### Density of states near the Fermi level and maximum atomic spin moment of point defects in crystals that contain iron from calculation

Listed below are 10 point defects in crystals that contain iron with their density of states near the Fermi level and maximum atomic spin moment, all calculated with PBE in GPAW 26.7.0.

\begin{tabular}{lrrrr}
\hline
crystal & crystal structure & defect & DOS within 0.4 eV of the Fermi level (states/eV per atom) & max. spin moment of an atom (μB) \\
\hline
Fe6NiPt & Fm-3m & Fe-on-Ni antisite, cell of 32 atoms & 1.1 & 2.7 \\
TiFe2 & P6\_3/mmc & 25\% Mn & 1.1 & 3.2 \\
AlFe & CsCl type & Fe vacancy, cell of 31 atoms & 1.0 & 1.9 \\
Fe & bcc & 3.12\% Ni & 0.9 & 2.4 \\
Fe2As & P4/nmm & As-on-Fe antisite (9-fold site), cell of 24 atoms & 0.9 & 2.5 \\
Fe3N & P6\_322 & Fe vacancy, cell of 23 atoms & 0.9 & 2.2 \\
FeCoNiPt & Pmmm & 25\% Au, −1\% biaxial strain in the (001) plane & 0.8 & 2.9 \\
Na4ZnFe3As4 & Pmm2 & 12.5\% Pb & 0.6 & 2.6 \\
In2FeS4 & spinel & Cr-doped, cell of 28 atoms & 0.4 & 3.2 \\
Al2FeB6 & R-3m & 6.25\% Ge & 0.2 & 1.8 \\
\hline
\end{tabular}

Between maximum atomic spin moment and density of states near the Fermi level, the table shows no evident link.